We consider 10 crystals of space group P4/mmm that contain chlorine. Their minimum direct gaps were calculated at the PBE0@PBE level with GPAW and are listed in the table. The crystal structures had been relaxed with PBEsol before these calculations. The mean atomic mass in the table is not a result of the calculations but follows directly from the formula.

| crystal | minimum direct gap (eV) | mean atomic mass (u) |
|---|---|---|
| Cs2BrCl | 6.825 | 95 |
| Na2BrCl | 6.599 | 40 |
| BaSrLi2Cl6 | 6.538 | 45 |
| K2BrCl | 6.460 | 48 |
| Rb2BrCl | 6.447 | 72 |
| NaAgCl2 | 5.571 | 50 |
| Rb4HCl3 | 5.308 | 56 |
| SrLi4Se2Cl2 | 4.865 | 38 |
| Rb2PtCl4 | 4.266 | 73 |
| LaBi2ClO4 | 3.418 | 82 |

The mean atomic mass does not follow the minimum direct gap in any evident way here. For Na2BrCl 6.599 eV, K2BrCl 6.460 eV, Rb2BrCl 6.447 eV, Cs2BrCl 6.825 eV, which varies one element down a group of the periodic table, the minimum direct gap rises at some steps and falls at others.